Calculated values of the volume per atom and net spin moment per atom for 10 crystals of space group C2 that contain fluorine are collected in the table. The calculations used PBE+U in VASP.

```
crystal       volume per atom (Å³)  net moment per atom (μB)
CaMn2F10                      15.2                     0.462
V2Mn2O5F7                     12.8                     0.437
Li4Mn3Cu2F18                  11.7                     0.333
V4O3F9                        13.8                     0.312
K2Co2F7                       14.9                     0.273
SrVZnF7                       13.6                     0.200
BaVAgF7                       15.7                     0.100
Li6V2PdF18                    11.4                     0.074
BaCrNiF7                      13.6                     0.000
SrCrCoF7                      13.2                     0.000
```

For these crystals, the net spin moment per atom does not follow the volume per atom in any clear way. Grouping the crystals helps here: the 3 that contain manganese have a mean net spin moment per atom of 0.411 μB, the rest a mean of 0.137 μB.